This table gives the change in volume per atom and distance to the site's neighbours of 12 point defects in crystals that contain tantalum as calculated with PET-OMAD-S in UPET.

| crystal | crystal structure | defect | change in volume (%) | mean distance to neighbours (Å) |
|---|---|---|---|---|
| Ta5Si3 | I4/mcm | Al-doped, cell of 32 atoms | 0.627 | 2.78 |
| TaNbP2 | Cm | 16.7% Mo | -0.850 | 2.49 |
| TaNbB2 | Amm2 | 25% Cl | 8.396 | 2.39 |
| TaNb2C3 | Immm | Pb-doped, +2% biaxial strain in the (001) plane, cell of 30 atoms | 1.274 | 2.34 |
| Ta4NbN5 | P-6m2 | 20% C | 1.172 | 2.22 |
| Ta2GaC | P6_3/mmc | Hg-doped, cell of 32 atoms | 1.138 | 2.99 |
| TaWMoN3 | P3m1 | C-doped, cell of 24 atoms | 0.117 | 2.17 |
| TaNb3N4 | Imm2 | 8.33% Bi | 2.784 | 2.42 |
| Ta | bcc | 12.5% Mo | -2.020 | 2.82 |
| TaAgS3 | Cmcm | 16.7% P | -0.501 | 2.47 |
| Ta3V3B4 | P2/m | 25% N | -1.863 | 2.14 |
| Ti2Ta2NbC5 | R3m | 6.67% N | -0.115 | 2.28 |

The largest change in volume per atom in this set belongs to TaNbB2 with 25% Cl (8.396 %) and the smallest to Ta with 12.5% Mo (-2.020 %). Between the distance to the site's neighbours and the change in volume per atom, no consistent trend can be seen here. Although TaNbB2 with 25% Cl (2.39 Å) and TaNb3N4 with 8.33% Bi (2.42 Å) hardly differ in distance to the site's neighbours, the change in volume per atom is 8.396 % for the first and 2.784 % for the second. For the 6 crystals that contain niobium, the change in volume per atom averages 2.110 %. The others average -0.417 %.